# Crystals that contain tin: shear modulus, maximum zone-centre phonon frequency without LO shift and mean nearest-neighbour distance

MACE was used with MACE-MPA-0 to calculate shear modulus, maximum zone-centre phonon frequency without LO shift and mean nearest-neighbour distance. The calculations cover 8 crystals that contain tin. The table below gives the results.

| crystal | shear modulus (GPa) | max. phonon at Γ, no LO shift (cm⁻¹) | mean nearest-neighbour distance (Å) |
|---|---|---|---|
| CaTi2SnO6 (Fm-3m) | 95.2 | 833.34 | 2.1227 |
| Zr2TiSnTe8 (P2/m) | 8.3 | 193.05 | 2.8549 |
| Ta3Nb3Sn2 (R32) | 64.0 | 141.22 | 2.7294 |
| ZnSnO3 (R32) | 49.8 | 630.12 | 2.0543 |
| CuPdSn8 (C222) | 12.3 | 139.83 | 2.8049 |
| In5Au3Sn3Sb (Amm2) | 6.4 | 127.85 | 2.9052 |
| AuPdSn2 (P-31m) | 21.3 | 182.73 | 2.8008 |
| SnSbO4 (I-4m2) | 29.4 | 537.79 | 2.1093 |

For CaTi2SnO6, the shear modulus is 95.2 GPa. No other crystal in the table reaches this value. At the other end, In5Au3Sn3Sb has the lowest shear modulus, 6.4 GPa. In this table, a larger mean nearest-neighbour distance tends to go with a lower shear modulus. The tendency has exceptions. The tendency does not hold for every pair. For CaTi2SnO6, the mean nearest-neighbour distance is larger than for ZnSnO3 (2.1227 Å and 2.0543 Å), but the shear modulus is higher (95.2 GPa and 49.8 GPa). The mean shear modulus is 58.1 GPa for the 3 crystals that contain oxygen and 22.5 GPa for all others. Compare CaTi2SnO6 with SnSbO4. Their mean nearest-neighbour distance values, 2.1227 Å and 2.1093 Å, are nearly the same. Their shear modulus values, 95.2 GPa and 29.4 GPa, are clearly different.